Using UPET with PET-OMat-S, the Debye temperature, elastic constant C44, Young's modulus and longitudinal speed of sound were calculated for 9 crystals that contain antimony, and the table below presents them side by side.

```
crystal,elastic Debye temperature (K),C44 (GPa),Young's modulus (GPa),longitudinal speed of sound (km/s)
AlNi2SbO6 (R3),644.6,104.94,265.1,7.5
LaFe2SbO6 (R3),391.1,37.29,119.7,5.1
Al3Sb2As (I-4m2),306.7,40.24,78.7,4.9
Al6GaSb7 (I-4m2),273.9,36.36,71.2,4.5
MnCrSbP (P3m1),314.4,92.22,94.2,4.0
GaIn2Sb2N (P3m1),191.9,16.81,45.3,3.5
CdSnSb2 (I-42d),152.1,18.62,33.2,3.2
FeHgSb2 (P-3m1),188.7,22.12,60.9,2.9
Cs2AgSbBr6 (Fm-3m),131.3,8.18,20.2,2.7
```

On the whole, the Debye temperature and the Young's modulus rise together: where the Debye temperature is higher, the Young's modulus is mostly higher too, with some exceptions. A counterexample is provided by GaIn2Sb2N, whose Debye temperature of 191.9 K is higher than the 188.7 K of FeHgSb2, while its Young's modulus (45.3 GPa) is nevertheless lower than the 60.9 GPa of FeHgSb2. The Young's modulus ranges from 20.2 GPa for Cs2AgSbBr6 up to 265.1 GPa for AlNi2SbO6, so these two crystals mark the lowest and the highest Young's modulus in the table. Among the crystals in the table, 3 contain aluminium. Their mean Young's modulus is 138.3 GPa, whereas the mean for the others is 62.2 GPa.